Results for point defects in crystals that contain bromine: maximum shift of a host atom and outward shift of the neighbours

Below are maximum shift of a host atom and outward shift of the neighbours of 9 point defects in crystals that contain bromine, all computed with SevenNet-0+D3(BJ) using SevenNet 0.13.0.

| crystal | crystal structure | defect | max. shift of a host atom (Å) | mean outward shift of neighbours (Å) |
|---|---|---|---|---|
| BeBr2 | Ibam | Br vacancy, cell of 29 atoms | 0.524 | 0.5 |
| Te6Br2O11 | Cmcm | O vacancy (site 1 of 4), cell of 37 atoms | 0.483 | 0.5 |
| K4Br2O | I4/mmm | O vacancy, cell of 34 atoms | 0.502 | 0.2 |
| Cs3I2Br | Cmmm | Br vacancy, cell of 23 atoms | 0.261 | 0.2 |
| SbBrO | P4/nmm | Sb vacancy, cell of 23 atoms | 0.230 | 0.2 |
| TiBrN | Pmmn | Br vacancy, cell of 23 atoms | 0.185 | 0.1 |
| Hf2BrN2Cl | R3m | N vacancy (site 2 of 2), cell of 23 atoms | 0.128 | 0.0 |
| H6C6Br3N | P2_1/m | H vacancy (site 3 of 5), cell of 31 atoms | 0.249 | -0.1 |
| BiSBr | Pnma | S-on-Br antisite, cell of 24 atoms | 0.220 | -0.2 |

Where the maximum shift of a host atom is larger, the outward shift of the neighbours is usually larger too. An exception: the H vacancy in H6C6Br3N has the larger maximum shift of a host atom (0.249 Å against 0.185 Å for the Br vacancy in TiBrN) but a smaller outward shift of the neighbours (-0.1 Å against 0.1 Å). The 3 crystals that contain nitrogen have a mean outward shift of the neighbours of 0.0 Å, the others one of 0.2 Å.